# Crystals of three elements, calculated shear modulus, elastic constant C44 and elastic constant C11

The table lists the shear modulus, elastic constant C44 and elastic constant C11 of 6 crystals of three elements, calculated with rVV10 in Quantum ESPRESSO 7.5.

| crystal | structure | shear modulus (GPa) | C44 (GPa) | C11 (GPa) |
|---|---|---|---|---|
| Li2CdGe | Heusler | 17 | 36.63 | 46.0 |
| Ti3TaC4 | Pm-3m | 194 | 182.19 | 546.5 |
| HfPtSi | half-Heusler | 59 | 74.23 | 209.7 |
| TaMo3C4 | Pm-3m | 165 | 128.47 | 629.5 |
| SrCaS2 | P4/mmm | 37 | 29.01 | 102.0 |
| SrCaTe2 | P4/mmm | 23 | 16.31 | 65.2 |

Range of the elastic constant C44: from 16.31 GPa for SrCaTe2 to 182.19 GPa for Ti3TaC4. Crystals with a higher shear modulus mostly have a higher elastic constant C44 as well. An exception: the shear modulus of SrCaS2 is higher than that of Li2CdGe (37 GPa against 17 GPa), but its elastic constant C44 is lower (29.01 GPa against 36.63 GPa).